Net spin moment per atom and mean nearest-neighbour distance of crystals that contain titanium: calculated values

The table lists the net spin moment per atom and mean nearest-neighbour distance of 6 crystals that contain titanium, as calculated at the PBE level with CP2K. The column for the mean atomic mass is given by the formula and does not depend on the calculations.

| crystal | structure | mean atomic mass (u) | net moment per atom (μB) | mean nearest-neighbour distance (Å) |
|---|---|---|---|---|
| TiTaCoRu | P4mm | 97.20 | 0.41 | 2.651 |
| TiCo3Ni3W | Pmm2 | 73.07 | 0.08 | 2.519 |
| Hf2TiVO8 | Cm | 48.65 | 0.08 | 1.896 |
| TiVP2 | Imm2 | 40.19 | 0.08 | 2.427 |
| TiS | zinc blende | 39.96 | 0.42 | 2.367 |
| TiCrCN | Pmmm | 31.47 | 0.00 | 2.093 |

- The extremes of the mean nearest-neighbour distance are given by TiTaCoRu with 2.651 Å at the upper end and by Hf2TiVO8 with 1.896 Å at the lower end.
- Where the mean nearest-neighbour distance is larger, the mean atomic mass is mostly higher too.
- A departure from this tendency is seen for TiS and Hf2TiVO8. Although the mean nearest-neighbour distance of TiS (2.367 Å) is larger than that of Hf2TiVO8 (1.896 Å), its mean atomic mass is lower, at 39.96 u against 48.65 u.